Films that contain nickel: maximum atomic spin moment and density of states near the Fermi level

What follows is a table of 12 films that contain nickel. For each, the maximum atomic spin moment and density of states near the Fermi level come from calculations with vdW-DF-cx, carried out in SIESTA 5.4.2. These calculations start from structures that had already been relaxed, using PBEsol rather than the method applied here.

```json
[
  {"crystal": "FeNi(100)", "crystal structure": "P4/nmm", "film": "7.3 Å", "max. spin moment of an atom (μB)": 2.9, "DOS within 0.2 eV of the Fermi level (states/eV per atom)": 1.1},
  {"crystal": "Fe5CoNi2(010)", "crystal structure": "Cmm2", "film": "7.7 Å", "max. spin moment of an atom (μB)": 2.9, "DOS within 0.2 eV of the Fermi level (states/eV per atom)": 1.0},
  {"crystal": "FeNiB(010)", "crystal structure": "Ima2", "film": "5.0 Å", "max. spin moment of an atom (μB)": 2.8, "DOS within 0.2 eV of the Fermi level (states/eV per atom)": 0.9},
  {"crystal": "Fe3Ni5Cu2(110)", "crystal structure": "–", "film": "9 Å, Cu at the surface", "max. spin moment of an atom (μB)": 2.6, "DOS within 0.2 eV of the Fermi level (states/eV per atom)": 0.8},
  {"crystal": "Fe3Co2Ni5(110)", "crystal structure": "–", "film": "9 Å, Co at the surface", "max. spin moment of an atom (μB)": 2.6, "DOS within 0.2 eV of the Fermi level (states/eV per atom)": 1.0},
  {"crystal": "Fe3Ni5Ru2(110)", "crystal structure": "–", "film": "9 Å, Ru at the surface", "max. spin moment of an atom (μB)": 2.5, "DOS within 0.2 eV of the Fermi level (states/eV per atom)": 1.5},
  {"crystal": "CoNiRu(010)", "crystal structure": "Pmm2", "film": "8.9 Å", "max. spin moment of an atom (μB)": 1.6, "DOS within 0.2 eV of the Fermi level (states/eV per atom)": 1.5},
  {"crystal": "NiPd3(001)", "crystal structure": "C2/c", "film": "8.8 Å", "max. spin moment of an atom (μB)": 0.9, "DOS within 0.2 eV of the Fermi level (states/eV per atom)": 1.7},
  {"crystal": "NiPt(11-20)", "crystal structure": "WC type", "film": "8.0 Å", "max. spin moment of an atom (μB)": 0.8, "DOS within 0.2 eV of the Fermi level (states/eV per atom)": 1.6},
  {"crystal": "Ni2Pt(001)", "crystal structure": "P2/m", "film": "12.5 Å", "max. spin moment of an atom (μB)": 0.8, "DOS within 0.2 eV of the Fermi level (states/eV per atom)": 1.7},
  {"crystal": "Ni5Pd(001)", "crystal structure": "P2/m", "film": "18.3 Å", "max. spin moment of an atom (μB)": 0.7, "DOS within 0.2 eV of the Fermi level (states/eV per atom)": 1.7},
  {"crystal": "NiCu(001)", "crystal structure": "C2/m", "film": "17.0 Å", "max. spin moment of an atom (μB)": 0.3, "DOS within 0.2 eV of the Fermi level (states/eV per atom)": 1.2}
]
```

Crystals with a higher density of states near the Fermi level tend to have a smaller maximum atomic spin moment. One exception is NiPd3(001). Its density of states near the Fermi level of 1.7 states/eV per atom is higher than the 1.2 states/eV per atom of NiCu(001), but its maximum atomic spin moment, at 0.9 μB, is larger than that of NiCu(001), at 0.3 μB. The 6 crystals that contain iron have a mean density of states near the Fermi level of 1.1 states/eV per atom, while the rest average 1.6 states/eV per atom.